The table that follows gathers 10 films that contain mercury together with their surface energy and band gap. The values are not measured but calculated, with LDA as implemented in GPAW.

| crystal | crystal structure | film | surface energy (J/m²) | band gap (eV) |
|---|---|---|---|---|
| CdHgTeS(11-20) | P3m1 | 4.3 Å | 0.2 | 1.81 |
| Hg2AsI(11-20) | R3m | 6.7 Å | 0.2 | 1.49 |
| CdHgSeS(11-20) | R3m | 4.2 Å | 0.3 | 1.49 |
| CdHgTeSe(11-20) | P3m1 | 6.6 Å | 0.3 | 1.25 |
| ZnCdHgS3(010) | Imm2 | 7.9 Å | 0.5 | 1.23 |
| ZnHgTeSe(11-20) | R3m | 6.4 Å | 0.3 | 1.17 |
| ZnHg4Te5(100) | Imm2 | 6.7 Å | 0.3 | 0.91 |
| Hg3TeS2(11-20) | P3m1 | 6.4 Å | 0.3 | 0.78 |
| Ag2HgSiTe4(100) | I-42m | 15.5 Å | 0.5 | 0.69 |
| Ag3Hg(111) | Cu3Au type | 9.4 Å | 1.0 | 0.00 |

Of the crystals in the table, CdHgTeS(11-20) has the largest band gap, 1.81 eV, and Ag3Hg(111) the smallest, 0.00 eV. A higher surface energy goes, in most cases, with a smaller band gap.

A counterexample: ZnCdHgS3(010) (surface energy 0.5 J/m², band gap 1.23 eV) and Hg3TeS2(11-20) (surface energy 0.3 J/m², band gap 0.78 eV). The surface energy of ZnCdHgS3(010) is higher, yet its band gap is larger. The mean band gap is 1.45 eV for the 4 crystals that contain cadmium and 0.84 eV for all the others.